The table below lists the formation energy and volume per atom of 9 crystals that contain nitrogen, which I calculated with PET-MAD-S 1.6 in UPET.

```
crystal,formation energy (eV/atom),volume per atom (Å³)
CuAsN2 (C2),0.504,11.4
Ru2MoCN2 (P3m1),0.306,10.4
BeReN2 (P6_3/mmc),-0.237,8.2
GaInAsN (Pmc2_1),-0.266,18.7
Ga7P3N4 (R3m),-0.354,14.9
GaInN2 (Pmc2_1),-0.371,13.3
Al2InN3 (P-3m1),-0.838,9.7
Nb4MoN5 (Immm),-0.956,10.7
HfNF (half-Heusler),-2.598,11.3
```

In this table the formation energy and the volume per atom showed no clear relation. Of all the crystals in the table, CuAsN2 came out with the highest formation energy, 0.504 eV/atom, while HfNF came out with the lowest formation energy, -2.598 eV/atom.